## Calculated density of states near the Fermi level and maximum atomic spin moment for point defects in crystals that contain manganese

This table gives calculated values of the density of states near the Fermi level and maximum atomic spin moment for 11 point defects in crystals that contain manganese, obtained with r2SCAN in the unnamed plane-wave code. The crystal structures were relaxed beforehand with PBEsol.

```
crystal,crystal structure,defect,DOS within 0.4 eV of the Fermi level (states/eV per atom),max. spin moment of an atom (μB)
TiMnRh2,Heusler,"Rh vacancy, cell of 31 atoms",0.330,3.93
Mn2IrGe,F-43m,12.5% Sb,0.826,3.40
MnCoSb6,C2/m,"Co-on-Mn antisite, cell of 32 atoms",0.271,2.72
MnFe2Co4Ni5,Pmmm,12.5% Cu,0.682,3.26
MnNiP,P-62m,"P vacancy (next to 3 Mn and 6 Ni), cell of 26 atoms",0.491,3.42
VMnO4,Cmmm,12.5% Ti,0.227,2.64
MnInO3,P6_3/mmc,"In-on-Mn antisite, cell of 30 atoms",0.073,3.23
BaMn2P2,I4/mmm,"As-doped, cell of 25 atoms",0.563,1.87
Mn2CoNiP2,P2_1/m,25% Fe,0.497,2.87
MnFe3Ni12,P4/mmm,8.33% Co,0.569,3.37
Mn2CoIrGe2,P-6m2,"Ru-doped, cell of 36 atoms",0.491,3.52
```

In this set of crystals, density of states near the Fermi level and maximum atomic spin moment appear to be unrelated. The density of states near the Fermi level hardly differs between As-doped BaMn2P2 and MnFe3Ni12 with 8.33% Co, 0.563 states/eV per atom against 0.569 states/eV per atom, whereas the maximum atomic spin moment differs clearly, 1.87 μB against 3.37 μB.